Densities of states near the Fermi level of crystals that contain germanium

Below you will find 6 crystals that contain germanium, together with their densities of states near the Fermi level. These numbers were calculated using Quantum ESPRESSO and WC. Note for beginners: the structures were not relaxed with the same method. That step was done beforehand with PBEsol. Bear in mind that the mean atomic mass needs no calculation of this kind, since it comes straight from the formula.

| crystal | structure | mean atomic mass (u) | DOS within 0.2 eV of the Fermi level (states/eV per atom) |
|---|---|---|---|
| GeBi2Te2Se2 | R-3m | 129.1 | 0.4 |
| GePbAs2 | Fdd2 | 107.4 | 0.4 |
| MoSiGe | I4mm | 65.6 | 0.1 |
| YAlGe | Cmcm | 62.8 | 0.3 |
| Ni6Ge2P | P-62m | 58.7 | 0.2 |
| Ge3C | P3m1 | 57.5 | 0.1 |

In most cases, a crystal whose density of states near the Fermi level is higher also has a higher mean atomic mass. Not every pair follows this. The mean atomic mass of Ni6Ge2P (58.7 u) is lower than that of MoSiGe (65.6 u), even though Ni6Ge2P has a higher density of states near the Fermi level, 0.2 states/eV per atom against 0.1 states/eV per atom.